The table covers 9 crystals of space group F-43m. For each one it lists the minimum optical phonon frequency, mean nearest-neighbour distance and Debye temperature, as calculated in UPET with PET-OMAD-S.

<table>
<tr><th>crystal</th><th>min. optical phonon at Γ (cm⁻¹)</th><th>mean nearest-neighbour distance (Å)</th><th>elastic Debye temperature (K)</th></tr>
<tr><td>Be5Pt</td><td>272.9</td><td>2.22</td><td>690.10</td></tr>
<tr><td>Be5Pd</td><td>272.1</td><td>2.23</td><td>798.07</td></tr>
<tr><td>Li2AlRh</td><td>234.5</td><td>2.57</td><td>410.51</td></tr>
<tr><td>Li2AlPd</td><td>204.7</td><td>2.61</td><td>363.86</td></tr>
<tr><td>HfInIrRu</td><td>149.3</td><td>2.77</td><td>343.29</td></tr>
<tr><td>HfTlIrRu</td><td>136.3</td><td>2.79</td><td>295.15</td></tr>
<tr><td>Si7PbC8</td><td>121.9</td><td>1.91</td><td>800.79</td></tr>
<tr><td>TiSiO4</td><td>29.2</td><td>1.65</td><td>440.98</td></tr>
<tr><td>NaLiSiH6</td><td>-146.1</td><td>1.74</td><td>672.28</td></tr>
</table>

Of all the crystals listed, Si7PbC8 has the highest Debye temperature (800.79 K) and HfTlIrRu the lowest (295.15 K). As a rule, the crystals with a higher Debye temperature have a smaller mean nearest-neighbour distance, though the rule is not strict. The tendency does not hold everywhere. Take Be5Pd and TiSiO4: Be5Pd has the higher Debye temperature, 798.07 K against 440.98 K, but its mean nearest-neighbour distance of 2.23 Å is larger than the 1.65 Å of TiSiO4.

A word on the signs in the phonon table: by convention, imaginary frequencies are listed as negative numbers, and any such mode means that the structure is not stable in this form.